Films with (10-10) faces, with calculated work function, surface energy and mean nearest-neighbour distance

Listed below are 16 films with (10-10) faces together with their work function, surface energy and mean nearest-neighbour distance. The values come from LDA calculations performed in VASP.

| crystal | crystal structure | film | work function (eV) | surface energy (J/m²) | mean nearest-neighbour distance (Å) |
|---|---|---|---|---|---|
| Ag2F(10-10) | CdI2 type | 5.0 Å | 6.264 | 0.778 | 2.323 |
| NiPt(10-10) | R-3m | 3.8 Å | 5.619 | 2.438 | 2.450 |
| MoN(10-10) | NiAs type | 5.0 Å | 5.282 | 1.320 | 2.057 |
| NiCu(10-10) | R-3m | 3.5 Å | 5.229 | 2.529 | 2.353 |
| Ru(10-10) | hcp | 7.0 Å | 5.192 | 3.553 | 2.581 |
| CrSb(10-10) | NiAs type | 13.5 Å | 4.945 | 1.393 | 2.642 |
| InNi(10-10) | P6/mmm | 14.8 Å | 4.653 | 1.667 | 2.527 |
| TiMoN2(10-10) | P-3m1 | 9.8 Å | 4.503 | 2.421 | 2.066 |
| AgAuSn2(10-10) | P-3m1 | 7.4 Å | 4.441 | 0.847 | 2.733 |
| Mg2ZnO3(10-10) | P-3m1 | 10.3 Å | 4.190 | 2.984 | 1.970 |
| Mg2Sn(10-10) | P-62m | 9.7 Å | 4.008 | 0.660 | 3.030 |
| YSc2N3(10-10) | P-3m1 | 5.6 Å | 3.967 | 3.362 | 2.009 |
| MgAg(10-10) | R-3m | 6.0 Å | 3.954 | 0.996 | 2.740 |
| TiO(10-10) | P-62m | 15.6 Å | 3.908 | 2.373 | 1.986 |
| LiAuSn2(10-10) | P-3m1 | 7.4 Å | 3.775 | 0.719 | 2.667 |
| SmTe(10-10) | NiAs type | 3.8 Å | 3.634 | 0.677 | 3.066 |

The surface energies range from 0.660 J/m² for Mg2Sn(10-10) to 3.553 J/m² for Ru(10-10). Crystals with a higher surface energy tend to have a smaller mean nearest-neighbour distance, although the trend is not without exceptions. The trend does not hold for Ru(10-10) and MoN(10-10). Although the surface energy of Ru(10-10) is higher (3.553 J/m² compared with 1.320 J/m²), its mean nearest-neighbour distance of 2.581 Å is larger than the 2.057 Å of MoN(10-10). Splitting the table by whether the crystals contain tin gives mean surface energies of 0.742 J/m² for those 3 and 2.038 J/m² for the rest.